# Crystals that contain aluminium with their calculated Poisson's ratio, band gap and longitudinal speed of sound

The table lists the Poisson's ratio, band gap and longitudinal speed of sound of 10 crystals that contain aluminium. All values were calculated with PBE in the unnamed plane-wave code.

| crystal | structure | Poisson's ratio | band gap (eV) | longitudinal speed of sound (km/s) |
|---|---|---|---|---|
| AlGaAsN | P222_1 | 0.292 | 0.000 | 5.87 |
| AlGaPN | P222_1 | 0.259 | 0.000 | 7.22 |
| AlInBiAs | Pm | 0.284 | 0.000 | 3.56 |
| Al4Ni3Ag | R-3m | 0.298 | 0.000 | 5.94 |
| AlBP2 | P3m1 | 0.218 | 0.480 | 8.77 |
| AlGaIn2N4 | Pm | 0.283 | 0.809 | 6.51 |
| AlGa4InN6 | Cm | 0.261 | 1.531 | 7.14 |
| YAl5N6 | C2/m | 0.226 | 1.993 | 9.59 |
| AlGa3O6 | R3 | 0.295 | 3.044 | 7.71 |
| Al2O3 | R-3c | 0.239 | 5.850 | 10.48 |

Where the longitudinal speed of sound is higher, the band gap is mostly larger too. AlGaPN and AlGaIn2N4 go against this. Although AlGaPN has the higher longitudinal speed of sound of the two (7.22 km/s and 6.51 km/s), its band gap of 0.000 eV is smaller than the 0.809 eV of AlGaIn2N4.

Such calculations leave open whether every one of these crystals can be made. Some of them exist only on paper.